Summary of change in volume per atom and distance to the site's neighbours for point defects in crystals that contain tungsten

Listed here are 19 point defects in crystals that contain tungsten with their change in volume per atom and distance to the site's neighbours, all calculated at the PET-OMAD-S level using UPET 0.3.1.

```
crystal     crystal structure                                                               defect  change in volume (%)  mean distance to neighbours (Å)
W3Mo2Si10                C2/m                                                               10% Al                  1.15                             2.64
WTeO6                     R-3   Mo-doped, +1% biaxial strain in the (0001) plane, cell of 32 atoms                 −0.03                             1.90
WC                    WC type  F-doped, −1.5% biaxial strain in the (0001) plane, cell of 36 atoms                  0.74                             2.27
WB2                  P6_3/mmc                                            C-doped, cell of 24 atoms                 −0.84                             1.75
Zr2Hf2WC5                R-3m                                                                20% N                 −1.37                             2.30
ZrW2              cubic Laves                                           Nb-doped, cell of 24 atoms                  0.46                             2.70
Ti4WC5                   R-3m                                                               25% Ag                  3.77                             2.27
Zr3Ru2WSi3               Amm2                                                             11.1% Hf                 −0.18                             2.85
Ta2WMoSi8                Cmm2                                                               25% Nb                  0.01                             2.65
IrWO4                    Cmmm                                           In-doped, cell of 24 atoms                  1.52                             2.16
TaNbW2C4                 P3m1                                           Sb-doped, cell of 32 atoms                  1.36                             2.30
TiWCS                   P-6m2                                           Mo-doped, cell of 32 atoms                 −0.07                             2.13
W3Mo                   I4/mmm                      12.5% Nb, +1% biaxial strain in the (001) plane                  0.26                             2.75
W3Mo5                    Pmmm                                                             8.33% Nb                  0.31                             2.74
WMo3                     Cmmm                                                              3.7% Ta                  0.36                             2.74
W                         bcc                                                             3.12% La                  1.74                             2.81
W4Si5Ge3                   Cm                                            V-doped, cell of 36 atoms                 −0.44                             2.63
Ti2TaWN4                 P3m1                                                              4.17% O                 −0.02                             2.22
W2MoN3                  P-62c                                           Sn-doped, cell of 36 atoms                  2.03                             2.37
```

We see no obvious link between change in volume per atom and distance to the site's neighbours in this set. Zr3Ru2WSi3 with 11.1% Hf has the largest distance to the site's neighbours in the table (2.85 Å), and C-doped WB2 the smallest distance to the site's neighbours (1.75 Å). The 4 crystals that contain silicon have a mean distance to the site's neighbours of 2.69 Å, against 2.36 Å for the rest.